### Crystals of four elements: calculated shear modulus and longitudinal speed of sound

The following table gives shear modulus and longitudinal speed of sound for 8 crystals of four elements. The values were obtained with PET-OMat-S, as implemented in UPET 0.3.1. These calculations do not show whether all of these crystals can be made, and some exist only on paper.

```
crystal	shear modulus (GPa)	longitudinal speed of sound (km/s)
CsRb3Au7Sn2 (R3m)	10.24	2.425
Ga2InSbN2 (I-4m2)	17.34	4.159
GaIn4Sb3P2 (R3m)	22.01	3.768
Sr4H4BrCl3 (I4mm)	22.16	4.247
AlGa2InS6 (R3)	25.35	5.296
CdNi4HgO8 (I-4m2)	39.19	5.027
MnFe2Co2Ni7 (Pmmm)	89.47	5.822
V2CrWN2 (P4mm)	129.41	6.861
```

Of the crystals listed, V2CrWN2 has the highest shear modulus (129.41 GPa) and CsRb3Au7Sn2 the lowest (10.24 GPa). Crystals with a higher longitudinal speed of sound mostly have a higher shear modulus as well. The tendency fails for Ga2InSbN2 and GaIn4Sb3P2. Although Ga2InSbN2 has the higher longitudinal speed of sound, 4.159 km/s against 3.768 km/s, its shear modulus of 17.34 GPa is lower than the 22.01 GPa of GaIn4Sb3P2. Of the crystals in the table, 3 contain indium. Their mean shear modulus is 21.57 GPa, while the others average 58.09 GPa.